For 6 crystals that contain antimony, the band gap and effective electron mass were computed with PW91 using VASP, and the results are collected in the following table. These calculations start from structures relaxed with a different method, PBE. The column of mean atomic mass is given for reference and follows from the formula alone.

| crystal | structure | mean atomic mass (u) | band gap (eV) | electron mass (mₑ) |
|---|---|---|---|---|
| Cd2Sb2O7 | C2/m | 52.8 | 0.835 | 0.249 |
| Al3SbAs2 | Imm2 | 58.8 | 1.139 | 0.340 |
| Al2Ga2SbAs3 | Cm | 67.5 | 0.330 | 0.050 |
| Cs2InSbBrCl5 | I4mm | 76.0 | 0.903 | 0.245 |
| Ag3SbS3 | R3c | 77.4 | 0.949 | 0.432 |
| Al2GaInSb4 | P-4m2 | 90.7 | 0.296 | 0.026 |

Of the crystals listed, Al3SbAs2 has the largest band gap, 1.139 eV, and Al2GaInSb4 has the smallest band gap, 0.296 eV. The effective electron masses roughly follow the band gaps, with the larger effective electron masses found mostly among the crystals of larger band gap.

This does not hold for Al3SbAs2 compared with Ag3SbS3. With a larger band gap, 1.139 eV versus 0.949 eV, Al3SbAs2 nonetheless has a smaller effective electron mass, 0.340 mₑ versus 0.432 mₑ. The 3 crystals that contain aluminium have a mean band gap of 0.588 eV, against 0.896 eV for the rest.